For 15 crystals of space group R3m I ran revPBE calculations in GPAW. The table shows the resulting density, mean nearest-neighbour distance and band gap. The average atomic mass is fixed by the formula, so it doesn't depend on the calculations.

| crystal | density (g/cm³) | mean nearest-neighbour distance (Å) | band gap (eV) | mean atomic mass (u) |
|---|---|---|---|---|
| GePb2C | 7.794 | 2.46 | 0.00 | 124.8 |
| SnPbTeSe | 6.784 | 3.07 | 0.45 | 133.1 |
| MgPbSeS | 5.829 | 2.81 | 0.94 | 85.6 |
| GeSn2C | 5.763 | 2.36 | 0.00 | 80.5 |
| ZnGeN2 | 5.639 | 1.91 | 0.00 | 41.5 |
| GaAlSb2 | 4.612 | 2.71 | 0.16 | 85.1 |
| MgSnSeS | 4.459 | 2.79 | 0.62 | 63.5 |
| Al3GaSb3As | 4.240 | 2.61 | 0.34 | 73.9 |
| KNbSe3 | 4.200 | 2.66 | 0.29 | 73.8 |
| Si6SnPb | 4.154 | 2.48 | 0.00 | 61.8 |
| MgGeSeS | 4.059 | 2.69 | 1.06 | 52.0 |
| Al3GaSbAs3 | 4.022 | 2.54 | 0.61 | 62.1 |
| Si6GeSn | 3.267 | 2.44 | 0.30 | 45.0 |
| Si6SnC | 3.204 | 2.19 | 0.00 | 37.4 |
| KNbS3 | 3.021 | 2.52 | 0.66 | 45.6 |

I get the largest mean nearest-neighbour distance for SnPbTeSe, 3.07 Å, and the smallest mean nearest-neighbour distance for ZnGeN2, 1.91 Å. As a rough trend, the entries with a larger mean nearest-neighbour distance also have a larger band gap. It doesn't hold for every pair. For GaAlSb2 I get a mean nearest-neighbour distance of 2.71 Å and a band gap of 0.16 eV, for KNbS3 a mean nearest-neighbour distance of 2.52 Å and a band gap of 0.66 eV, so GaAlSb2 has the larger mean nearest-neighbour distance but its band gap is smaller. SnPbTeSe and MgGeSeS break the trend as well. SnPbTeSe has the larger mean nearest-neighbour distance of the two (3.07 Å vs. 2.69 Å), but its band gap of 0.45 eV is smaller than the 1.06 eV I get for MgGeSeS.

Keep in mind that revPBE tends to give band gaps smaller than measured. Because revPBE usually overestimates volumes slightly, the densities here are likely a little low. Whether all of these crystals can be made is not something these calculations show. Some of them exist only on paper.